For 10 crystals that contain oxygen we calculated the band gap, mean nearest-neighbour distance and density with r2SCAN, using the unnamed plane-wave code, and collected the results in the table below. Keep in mind that the mean atomic mass is fixed by the formula alone and is not a calculated result.

```
crystal,structure,band gap (eV),mean nearest-neighbour distance (Å),density (g/cm³),mean atomic mass (u)
SrSeO3,P2_1/m,4.2,1.8854,4.66,43
La3YAl4O12,Im-3m,3.9,2.0353,6.29,40
SrLa2O4,Cmcm,3.1,2.4150,5.86,61
Mg3VO4,Pm-3m,1.7,2.1181,4.10,23
La2AlFeO6,Fm-3m,1.5,2.0558,6.63,46
Ti2Ge2TeO,P4mm,0.0,2.5449,6.40,64
PbO,rock salt,0.0,2.6077,10.45,112
BaLaCu2O6,P4/mmm,0.0,2.0964,7.05,50
TiNbO4,Pmn2_1,0.0,1.9740,5.10,34
K2OsMoO6,P4/mmm,0.0,2.0936,6.44,46
```

The mean nearest-neighbour distance ranges from 1.8854 Å for SrSeO3 to 2.6077 Å for PbO. As a rule, the mean nearest-neighbour distance is larger where the mean atomic mass is higher. This is a tendency, not a strict law. Compare SrSeO3 with Mg3VO4. Although SrSeO3 has the higher mean atomic mass (43 u, against 23 u), its mean nearest-neighbour distance of 1.8854 Å is smaller than the 2.1181 Å of Mg3VO4.